## Table of mean nearest-neighbour distance, ionisation energy, surface energy and electron affinity for films that contain tin

This entry collects mean nearest-neighbour distance, ionisation energy, surface energy and electron affinity of 13 films that contain tin, each obtained with LDA in VASP.

| crystal | crystal structure | film | mean nearest-neighbour distance (Å) | ionisation energy (eV) | surface energy (J/m²) | electron affinity (eV) |
|---|---|---|---|---|---|---|
| ZrHfNi2Sn2(11-20) | R3m | 4.2 Å | 2.44 | 4.393 | 2.04 | 4.1 |
| SnO2(100) | I4_1/amd | 4.0 Å | 1.99 | 7.638 | 1.11 | 5.8 |
| ZrSnS4(110) | Imma | 10.2 Å | 2.44 | 6.352 | 0.47 | 5.3 |
| MgSnO3(0001) | R-3 | 9.3 Å | 1.97 | 6.302 | 1.18 | 3.1 |
| HfSnS3(010) | Pnma | 3.7 Å | 2.40 | 6.391 | 0.52 | 4.5 |
| GeSn2C(11-20) | R3m | 7.7 Å | 2.26 | 4.447 | 0.73 | 4.3 |
| HfSnO4(100) | Cmmm | 6.7 Å | 1.99 | 7.978 | 1.09 | 6.2 |
| SnSeS(110) | I4_1md | 5.3 Å | 2.51 | 5.502 | 0.42 | 4.9 |
| ZnSnP2(110) | I-42d | 3.9 Å | 2.33 | 5.525 | 0.77 | 4.5 |
| SnSiO4(100) | P-42_1m | 4.4 Å | 1.69 | 8.255 | 0.91 | 5.6 |
| MgSn2Br6(10-10) | P-31m | 18.2 Å | 2.69 | 5.952 | 0.25 | 4.2 |
| MgSnSeS(11-20) | R3m | 5.9 Å | 2.54 | 5.100 | 0.54 | 3.5 |
| SnPbTe2(11-20) | R-3m | 4.5 Å | 2.94 | 4.679 | 0.33 | 4.0 |

In general, the electron affinity is larger where the ionisation energy is higher. MgSnO3(0001) and GeSn2C(11-20) go against this tendency: MgSnO3(0001) has the higher ionisation energy (6.302 eV against 4.447 eV), yet its electron affinity is smaller (3.1 eV against 4.3 eV).

The ionisation energy barely separates ZrSnS4(110) (6.352 eV) from MgSnO3(0001) (6.302 eV). The electron affinity does: 5.3 eV against 3.1 eV. For the 3 crystals that contain magnesium, the mean electron affinity comes to 3.6 eV, while the other crystals give 4.9 eV.